Minimum direct gaps across a set of crystals that contain oxygen

The entries of the following table give the minimum direct gaps of 8 crystals that contain oxygen, as computed with PBEsol in SIESTA. Before these calculations, the structures were relaxed with a different method, r2SCAN. Of the quantities in the table, the mean atomic mass is the one that follows from the formula rather than from a calculation.

| crystal | structure | minimum direct gap (eV) | mean atomic mass (u) |
|---|---|---|---|
| CaSc2HfO6 | P4/mmm | 1.67 | 40.4 |
| LaLuIn2O6 | I-42m | 2.21 | 64.0 |
| Zr2HfTiO8 | I-42m | 3.54 | 44.7 |
| SiGe3O8 | Pmmm | 2.18 | 31.2 |
| NaLaTi2O6 | P4/mmm | 2.15 | 35.4 |
| TaNO | C2/m | 2.36 | 70.3 |
| SnSiO4 | R-3m | 2.66 | 35.1 |
| Al2O3 | Cmcm | 4.58 | 20.4 |

The minimum direct gap ranges from 1.67 eV for CaSc2HfO6 to 4.58 eV for Al2O3. Within this set, the mean atomic mass of a crystal gives little indication of its minimum direct gap.